Lattice parameter b and volume per atom of crystals of space group Ibam, a worked exercise

Here 7 crystals of space group Ibam are set out with their lattice parameter b and volume per atom. None of these figures is measured: each was computed with rVV10 in the unnamed code.

```
crystal    b (Å)  volume per atom (Å³)
GeTe     13.3412                 37.27
GeS2      9.0009                 25.90
GeS      11.3644                 23.34
SnS2      8.8495                 29.17
SiTe2     9.5610                 34.58
BeCl2     9.6362                 21.64
SiS2      9.5240                 24.35
```

Setting the volume per atom against the lattice parameter b, we find no consistent pattern in these crystals. Where only one element changes, moving down its group, the volume per atom increases each time: SiS2 24.35 Å³, GeS2 25.90 Å³, SnS2 29.17 Å³. At one end of the range of volumes per atom stands GeTe, with 37.27 Å³. At the other end is BeCl2, with 21.64 Å³. The 4 crystals that contain sulfur have a mean volume per atom of 25.69 Å³, while the others average 31.16 Å³.